For 6 crystals of 5 elements, the table gives the minimum direct gaps as calculated with LDA (VWN) in FLEUR. The calculations start from crystal structures that PBEsol has already relaxed. The formula fixes the mean atomic mass, so no calculation enters it.

| crystal | mean atomic mass (u) | minimum direct gap (eV) |
|---|---|---|
| ScAlGaInN4 (Imma) | 39.06 | 2.06 |
| Rb4KNaAu2O2 (P4/mmm) | 82.99 | 0.39 |
| YScGaInN4 (P2/m) | 46.80 | 0.26 |
| LaTiAlSnO6 (F-43m) | 42.85 | 2.13 |
| CdCuAgSiSe4 (I-4) | 78.47 | 0.15 |
| LaYScAlO6 (R3) | 39.57 | 4.47 |

The minimum direct gap ranges from 0.15 eV for CdCuAgSiSe4 to 4.47 eV for LaYScAlO6. The mean atomic mass and the minimum direct gap mostly move in opposite directions in this table. The tendency fails for Rb4KNaAu2O2 against YScGaInN4: the mean atomic mass of Rb4KNaAu2O2 is higher (82.99 u versus 46.80 u), and still its minimum direct gap is larger (0.39 eV versus 0.26 eV).

Such calculations say nothing about whether each crystal can be made. Some of the crystals listed exist only on paper.